Calculations with MACE-MPA-0 in MACE 0.3.16 were carried out for 14 crystals of space group P3m1, and the resulting density and elastic constant C44 are tabulated below.

```
crystal      density (g/cm³)  C44 (GPa)
Sc2Al3InN6             4.020          5
AlGa4InAs6             4.888         23
AlGa2Sb3               4.941         22
Al3In3As2N4            5.077         39
TiAlNi                 5.258         29
TiNbN2                 5.640         55
Ge7Pb                  5.829         25
CdCu3O4                5.954         11
TiCrMoN3               6.998         78
SrPbO3                 7.316         41
LaGdO3                 7.367         52
TiVMo2N4               7.429        156
HfV2SiC2               7.638         76
ZrHf2VN4              10.376        111
```

- A tendency can be seen in the table: where the elastic constant C44 is higher, the density is usually higher too.
- The trend does not hold for Al3In3As2N4 and CdCu3O4: although Al3In3As2N4 has the higher elastic constant C44 of the two (39 GPa against 11 GPa), its density of 5.077 g/cm³ is lower than the 5.954 g/cm³ of CdCu3O4.
- The highest density in the table is found for ZrHf2VN4, at 10.376 g/cm³, and the lowest density for Sc2Al3InN6, at 4.020 g/cm³.